In the following table I have gathered the formation energy, density and mean nearest-neighbour distance of 8 crystals that contain selenium, which were obtained from PET-MAD-S 1.6 calculations carried out in UPET. The column for mean atomic mass follows from the formula alone and is therefore not a calculated result.

| crystal | structure | formation energy (eV/atom) | density (g/cm³) | mean atomic mass (u) | mean nearest-neighbour distance (Å) |
|---|---|---|---|---|---|
| PbSe | CsCl type | -0.423 | 8.92 | 143 | 3.2587 |
| ZnCdSe2 | R-3m | -0.594 | 6.70 | 84 | 2.7154 |
| Ag2GePbSe4 | I-4 | -0.277 | 5.83 | 101 | 2.5293 |
| CdAg2SnSe2S2 | Aem2 | -0.356 | 5.23 | 84 | 2.4922 |
| LiAsSe2 | Cc | -0.636 | 4.37 | 60 | 2.4709 |
| Mg3SeS2 | P31m | -1.606 | 2.50 | 36 | 2.4691 |
| Zn5Te2Se2S | R3m | -0.747 | 5.27 | 77 | 2.4559 |
| Hf2SeSF4 | P4/mmm | -3.007 | 5.31 | 68 | 2.1737 |

Of all the crystals in the table, Ag2GePbSe4 has the highest formation energy at -0.277 eV/atom, while Hf2SeSF4 has the lowest formation energy at -3.007 eV/atom. Crystals with a higher mean atomic mass tend to have a higher formation energy as well, although this is a general tendency and not a strict rule. PbSe does not follow this trend, however: its mean atomic mass is higher than that of Ag2GePbSe4 (143 u against 101 u), yet its formation energy, -0.423 eV/atom, is lower than the -0.277 eV/atom of Ag2GePbSe4. A mean formation energy of -1.429 eV/atom is found for the 4 crystals that contain sulfur, against -0.482 eV/atom for all the others.